This table contains formation energy, volume per atom and maximum atomic spin moment of 9 crystals of space group Immm that contain germanium, computed at the PBE level with VASP. Values of mean atomic mass are taken from the formula and were not calculated.

| crystal | formation energy (eV/atom) | mean atomic mass (u) | volume per atom (Å³) | max. spin moment of an atom (μB) |
|---|---|---|---|---|
| Lu9V10Ge10 | -0.472 | 96.9 | 18.3 | 0.0 |
| YFe10Ge2 | -0.153 | 61.0 | 13.1 | 2.5 |
| Mn3Ni4Ge4 | -0.162 | 62.7 | 13.7 | 3.5 |
| Lu2Mn2SiGe3 | -0.382 | 88.2 | 17.8 | 2.2 |
| Lu3Fe4Ge4 | -0.494 | 94.4 | 16.6 | 1.9 |
| La3Co4Ge4 | -0.559 | 85.7 | 19.1 | 0.0 |
| Y3Ni4Ge2Sn2 | -0.616 | 80.4 | 18.4 | 0.0 |
| LaYCo2Ge4 | -0.666 | 79.5 | 18.4 | 0.0 |
| Zr3MnNi2Ge6 | -0.563 | 73.5 | 15.8 | 1.6 |

The mean maximum atomic spin moment is 2.4 μB for the 3 crystals that contain manganese and 0.7 μB for all others. Where the maximum atomic spin moment is larger, the volume per atom is usually smaller. Not all crystals follow this pattern. For Lu2Mn2SiGe3, the maximum atomic spin moment is 2.2 μB and thus larger than the 1.6 μB of Zr3MnNi2Ge6, while the volume per atom of Lu2Mn2SiGe3 (17.8 Å³) is larger than that of Zr3MnNi2Ge6 (15.8 Å³).